**Surface energy and mean nearest-neighbour distance of films that contain gallium**

Calculations with SevenNet-l3i5 in SevenNet gave the surface energy and mean nearest-neighbour distance of the 9 films that contain gallium listed here.

| crystal | crystal structure | film | surface energy (J/m²) | mean nearest-neighbour distance (Å) |
|---|---|---|---|---|
| GaIn2Te2Se(11-20) | P3m1 | 6.3 Å | 0.19 | 2.775 |
| Al2Ga2GeO8(001) | C2/m | 22.9 Å | 1.21 | 1.849 |
| Ga4InSb5(11-20) | R3m | 8.9 Å | 0.33 | 2.676 |
| YGaPt(10-10) | P-62m | 12.6 Å | 1.12 | 2.762 |
| Ga2In3AsP4(11-20) | R3m | 8.2 Å | 0.56 | 2.449 |
| AlGa2SbAs2(100) | I-4m2 | 6.2 Å | 0.54 | 2.502 |
| Ga2PN(11-20) | R3m | 7.1 Å | 0.35 | 2.006 |
| Al2Ga2PN3(110) | Fmm2 | 11.9 Å | 1.32 | 1.934 |
| ScGaIn2O6(11-20) | P-6m2 | 6.9 Å | 1.03 | 2.001 |

A larger mean nearest-neighbour distance generally went together with a lower surface energy. Against this tendency, the surface energy of YGaPt(10-10) (1.12 J/m²) was higher than that of Ga2PN(11-20) (0.35 J/m²), even though its mean nearest-neighbour distance was larger (2.762 Å against 2.006 Å). The mean surface energy was 1.02 J/m² for the 3 crystals that contain aluminium, and 0.60 J/m² for the rest.